Computed work function and density of states near the Fermi level of films with (100) faces

For 9 films with (100) faces, work function and density of states near the Fermi level were calculated with PBE in VASP 6.6.1. The table sums up what came out. The crystal structures had been relaxed beforehand with LDA.

\begin{tabular}{lrrrr}
\hline
crystal & crystal structure & film & work function (eV) & DOS within 0.2 eV of the Fermi level (states/eV per atom) \\
\hline
Al6CuIrMo(100) & I4mm & 8.0 Å & 4.3 & 0.493 \\
Ti2Ta5W7(100) & – & 11 Å, Ti at the surface & 3.8 & 1.073 \\
LiZrSiP(100) & P4/nmm & 5.3 Å & 4.1 & 0.718 \\
SrSi(100) & – & 9 Å, Sr at the surface & 3.2 & 0.668 \\
TiMo(100) & Cmmm & 10.9 Å & 3.7 & 1.252 \\
Ni2SiGe(100) & – & 9 Å, Ge at the surface & 4.6 & 0.356 \\
TaAl2Ni(100) & I-4m2 & 5.6 Å & 4.3 & 0.705 \\
V5Se2O8(100) & – & 11 Å, Se at the surface & 4.9 & 0.439 \\
TiTaSi2(100) & Cmmm & 10.5 Å & 4.1 & 0.629 \\
\hline
\end{tabular}

The highest density of states near the Fermi level in the table belongs to TiMo(100), at 1.252 states/eV per atom, and the lowest to Ni2SiGe(100), at 0.356 states/eV per atom. In most cases a higher density of states near the Fermi level goes along with a smaller work function. Ti2Ta5W7(100) goes against this: its density of states near the Fermi level is higher than that of SrSi(100) (1.073 states/eV per atom against 0.668 states/eV per atom), yet its work function is larger (3.8 eV against 3.2 eV).